The table below lists the maximum atomic spin moment and formation energy of 10 crystals of space group P6/mmm that contain iron. All values were calculated with PBEsol using VASP.

```
crystal   max. spin moment of an atom (μB)  formation energy (eV/atom)
CaMg9Fe2                              2.41                      0.1676
GdFe5                                 6.69                      0.0011
GaFe2                                 1.97                     −0.0120
Fe3Ge2Pb                              1.24                     −0.0144
NbFe6Sn6                              2.20                     −0.0376
FeNiSn2                               1.78                     −0.1769
FeGe                                  1.35                     −0.2022
NbFe6Ge6                              1.35                     −0.2540
FeSi                                  1.14                     −0.4114
ScFe3B2                               1.16                     −0.4791
```

In general, a larger maximum atomic spin moment is accompanied by a higher formation energy, although the relation is not strict. The tendency does not hold for FeNiSn2 and Fe3Ge2Pb. Here FeNiSn2 has the larger maximum atomic spin moment (1.78 μB, against 1.24 μB for Fe3Ge2Pb), but its formation energy, −0.1769 eV/atom, is lower than the −0.0144 eV/atom found for Fe3Ge2Pb. Among the crystals listed, CaMg9Fe2 has the highest formation energy, at 0.1676 eV/atom, whereas the lowest formation energy, −0.4791 eV/atom, belongs to ScFe3B2.